Below are density, band gap and formation energy for 11 crystals that contain lead. All values come from PBE+D3 calculations run in CP2K 2026.2.

```
crystal,density (g/cm³),band gap (eV),formation energy (eV/atom)
CsPbCl3 (cubic perovskite),3.998,2.03,-1.7239
Cs2BaPbI6 (P4/mmm),4.116,1.74,-1.6537
PbO (Pbcm),9.108,1.88,-1.1002
HgPbS2 (R3m),8.161,0.54,-0.3149
HgPbTe2 (R3m),7.146,0.31,-0.1019
Sn2Pb (P2),8.162,0.00,0.0716
Ge2SnPb (P3m1),6.231,0.00,0.1729
GePbCS (P3m1),6.455,0.00,0.4645
SiPbC2 (P6_3mc),7.469,0.95,0.8572
GePb3C2 (Imm2),8.672,0.00,1.1846
GePb3C2 (Cm),8.692,0.00,1.2025
```

A higher formation energy tends to come with a smaller band gap. Compare SiPbC2 and Sn2Pb. With 0.8572 eV/atom, the formation energy of SiPbC2 is higher than the 0.0716 eV/atom of Sn2Pb, yet its band gap, 0.95 eV, is larger than 0.00 eV. Crystals that contain germanium, 4 in number, average 0.00 eV in band gap, compared with 1.06 eV for the rest.